## Calculated densities of states near the Fermi level of crystals of space group P3m1

This section collects densities of states near the Fermi level for 11 crystals of space group P3m1. The values are results of rSCAN calculations carried out with VASP 6.6.1. Structural relaxation had been done separately, with PBE, prior to the calculations reported here. Unlike the other columns, the mean atomic mass is taken from the formula and not from the calculations.

\begin{tabular}{lrr}
\hline
crystal & mean atomic mass (u) & DOS within 0.2 eV of the Fermi level (states/eV per atom) \\
\hline
ZrPbBiN & 130.35 & 0.39 \\
CoCuAu & 106.48 & 0.59 \\
ZrPbAsN & 96.84 & 0.43 \\
Ga4Sb3As & 89.89 & 0.03 \\
TaNbCN & 74.97 & 0.51 \\
SiGe2Sn & 73.01 & 0.05 \\
AlCo2Ag2As & 72.58 & 0.55 \\
CdGeN2 & 53.26 & 0.11 \\
TiMoCN & 42.46 & 0.34 \\
TiNbCN & 41.70 & 0.54 \\
TiC & 29.94 & 0.48 \\
\hline
\end{tabular}

No clear connection between the density of states near the Fermi level and the mean atomic mass can be seen in these data. The highest density of states near the Fermi level in the table belongs to CoCuAu, at 0.59 states/eV per atom, and the lowest to Ga4Sb3As, at 0.03 states/eV per atom.